Results for the mean nearest-neighbour distance, lattice parameter c and band gap of crystals of space group Pmc2_1 that contain nitrogen

We calculated the mean nearest-neighbour distance, lattice parameter c and band gap of 13 crystals of space group Pmc2_1 that contain nitrogen with PBE, using VASP 6.6.1, and collected the results in the table below.

| crystal | mean nearest-neighbour distance (Å) | c (Å) | band gap (eV) |
|---|---|---|---|
| Ga3AlN4 | 1.9342 | 5.194 | 2.22 |
| InAlN2 | 1.9728 | 5.424 | 1.27 |
| Ga3InN4 | 1.9907 | 5.381 | 0.88 |
| ScGaN2 | 2.0030 | 5.223 | 2.38 |
| Al2PN | 2.0381 | 5.651 | 0.56 |
| YGaN2 | 2.0437 | 5.288 | 1.19 |
| TaNbN2 | 2.0539 | 5.679 | 0.00 |
| AlGaPN | 2.0669 | 5.763 | 0.71 |
| Ta2NbN3 | 2.0871 | 5.235 | 0.00 |
| AlGaAsN | 2.0988 | 5.878 | 0.00 |
| AlGaSbN | 2.1522 | 6.513 | 0.00 |
| TaWN2 | 2.2102 | 5.051 | 0.00 |
| In2PN | 2.2975 | 6.345 | 0.00 |

- For Ga3InN4 and ScGaN2, the mean nearest-neighbour distance was almost equal (1.9907 Å against 2.0030 Å), whereas the band gap differed clearly (0.88 eV against 2.38 eV).
- The data showed a general tendency for the band gap to be smaller where the mean nearest-neighbour distance was larger.
- Against this tendency, the mean nearest-neighbour distance of ScGaN2 (2.0030 Å) exceeded that of InAlN2 (1.9728 Å), while the band gap of ScGaN2, at 2.38 eV, was larger than that of InAlN2, at 1.27 eV.
- For the 3 crystals that contain tantalum, the mean band gap came to 0.00 eV. For the remaining crystals it came to 0.92 eV.